### The calculated band gap, electron affinity and surface energy of a set of films that contain tin

For each of 11 films that contain tin, the table gives the band gap, electron affinity and surface energy, computed with PBEsol using the PySCF code.

```
crystal           crystal structure    film  band gap (eV)  electron affinity (eV)  surface energy (J/m²)
KSn2AsBr2(11-20)              P-6m2   4.2 Å           1.25                     3.2                    0.2
Ge2SnSe3(010)                    Cm   4.0 Å           1.03                     3.8                    0.3
GeSnTeS(11-20)                  R3m   4.2 Å           0.98                     3.8                    0.3
Sn5Te4Se(11-20)                R-3m   4.4 Å           0.83                     3.8                    0.3
Ge2SnSe2S(11-20)               P3m1   7.9 Å           0.80                     3.9                    0.3
SnGeSiC(11-20)                  R3m   3.7 Å           0.79                     4.0                    0.9
SnSeS(110)                   I4_1md   5.3 Å           0.70                     4.8                    0.4
SnPb5Se6(010)                  C2/m  12.9 Å           0.52                     3.8                    0.4
SnPbTeS(11-20)                  R3m   6.5 Å           0.32                     4.0                    0.5
CdSnSb2(11-20)                 P3m1   9.2 Å           0.30                     4.2                    0.3
CdSnP2(11-20)                  P3m1   6.2 Å           0.17                     5.3                    0.6
```

As a loose trend, the band gap is smaller in those crystals whose electron affinity is larger. The comparison of Ge2SnSe2S(11-20) with SnPb5Se6(010) goes against the trend. With 3.9 eV to 3.8 eV, Ge2SnSe2S(11-20) has the larger electron affinity, but with 0.80 eV to 0.52 eV, its band gap is the larger of the two. CdSnP2(11-20) has the largest electron affinity in the table, 5.3 eV, and KSn2AsBr2(11-20) the smallest electron affinity, 3.2 eV.